Computed density, density of states near the Fermi level and volume per atom for crystals that contain bromine

Below are the calculated density, density of states near the Fermi level and volume per atom of 8 crystals that contain bromine. All values come from optB88-vdW calculations in SIESTA. Whether every crystal listed here can be synthesized is not established by these calculations. Some are known only as hypothetical structures.

| crystal | density (g/cm³) | DOS within 0.2 eV of the Fermi level (states/eV per atom) | volume per atom (Å³) |
|---|---|---|---|
| ScV2BrN2 (P-6m2) | 5.3 | 0.761 | 13.22 |
| Ni2SBr2O (Pmm2) | 4.9 | 0.495 | 18.35 |
| NiSBr (Pmmn) | 4.7 | 0.598 | 20.31 |
| Cs2InAgBr6 (P4/mmm) | 4.7 | 0.123 | 33.86 |
| Cs2InAuBr6 (P4/mmm) | 5.2 | 0.104 | 33.91 |
| KHgBr3 (cubic perovskite) | 4.6 | 0.160 | 34.56 |
| RbHgBr3 (cubic perovskite) | 5.0 | 0.163 | 34.82 |
| CsHgBr3 (cubic perovskite) | 5.4 | 0.170 | 35.29 |

Within this set, knowing the density of a crystal says little about its density of states near the Fermi level. The density ranges from 4.6 g/cm³ for KHgBr3 to 5.4 g/cm³ for CsHgBr3.